We calculated the electronic permittivity, band gap, Poisson's ratio and shear modulus of 15 crystals of space group R3m with PBE, using VASP 6.6.1. The values are collected below.

```
crystal	electronic relative permittivity	band gap (eV)	Poisson's ratio	shear modulus (GPa)
Na3LiBr3Cl	2.35	4.3	0.3981	3.45
TaCu3SeS3	6.20	1.8	0.2368	23.97
VCu3SeS3	7.36	0.9	0.2509	24.12
Al2GaB2N5	5.05	2.9	0.3021	102.63
NbCu3SeS3	6.53	1.6	0.2294	24.49
CuSbSO	10.32	0.6	0.3679	20.43
Sc2AlGaN4	9.09	0.7	0.2471	127.14
LaScSb2O6	4.11	3.4	0.3766	17.10
NaCu3SO	5.19	1.9	0.4379	4.63
Na3LiBrCl3	2.23	4.5	0.3941	3.99
HfZnP2	11.93	0.5	0.3868	15.38
K2ZrAlBO6	3.20	3.5	0.3166	24.65
TiGe2SnO6	5.79	1.4	0.3526	36.17
Al7As5P2	9.10	1.4	0.2552	41.79
NaLiBrCl	2.90	4.5	0.3005	11.31
```

At the two ends of the electronic permittivity range are HfZnP2, with 11.93, and Na3LiBrCl3, with 2.23. Sorting by electronic permittivity roughly reverses the order by band gap: a higher electronic permittivity mostly goes with a smaller band gap. The tendency does not hold for NbCu3SeS3 and TiGe2SnO6. With an electronic permittivity of 6.53 against 5.79, NbCu3SeS3 still has a band gap of 1.6 eV, which is larger than the 1.4 eV of TiGe2SnO6. Down the group, the electronic permittivity drops steadily (VCu3SeS3 7.36, NbCu3SeS3 6.53, TaCu3SeS3 6.20). The mean electronic permittivity is 2.49 for the 3 crystals that contain chlorine and 6.99 for all others.